**Summary of computed mean nearest-neighbour distance, formation energy, density and band gap for crystals of space group C2/m that contain indium**

We calculated the mean nearest-neighbour distance, formation energy, density and band gap of 10 crystals of space group C2/m that contain indium with PBE as implemented in CP2K 2026.2, and the values are collected in the table.

<table>
<tr><th>crystal</th><th>mean nearest-neighbour distance (Å)</th><th>formation energy (eV/atom)</th><th>density (g/cm³)</th><th>band gap (eV)</th></tr>
<tr><td>MgAl10In</td><td>2.868</td><td>0.0700</td><td>3.2</td><td>0.00</td></tr>
<tr><td>InCuSe2</td><td>2.696</td><td>-0.2928</td><td>6.6</td><td>0.00</td></tr>
<tr><td>CuInS2</td><td>2.533</td><td>-0.3496</td><td>5.5</td><td>0.00</td></tr>
<tr><td>YGaInN3</td><td>2.213</td><td>-0.4216</td><td>6.8</td><td>0.42</td></tr>
<tr><td>YGaInP3</td><td>2.687</td><td>-0.4481</td><td>4.8</td><td>0.00</td></tr>
<tr><td>InCo2CuO4</td><td>1.979</td><td>-0.8556</td><td>6.7</td><td>0.00</td></tr>
<tr><td>Sc2Al3InN6</td><td>2.155</td><td>-1.0195</td><td>4.9</td><td>1.95</td></tr>
<tr><td>Sc3AlInN5</td><td>2.175</td><td>-1.3072</td><td>5.1</td><td>1.13</td></tr>
<tr><td>Ba4NbInO8</td><td>2.258</td><td>-2.5819</td><td>6.0</td><td>2.58</td></tr>
<tr><td>Sr2TaInO6</td><td>2.118</td><td>-2.7158</td><td>6.8</td><td>3.73</td></tr>
</table>

On the whole, the band gap and the formation energy moved in opposite directions: crystals whose band gap was larger mostly had a lower formation energy. For YGaInN3 and InCo2CuO4, the relation was reversed: YGaInN3 had the larger band gap (0.42 eV, compared with 0.00 eV), yet its formation energy (-0.4216 eV/atom) was higher than that of InCo2CuO4 (-0.8556 eV/atom). A mean band gap of 2.10 eV was found for the 3 crystals that contain oxygen, against 0.50 eV for the others.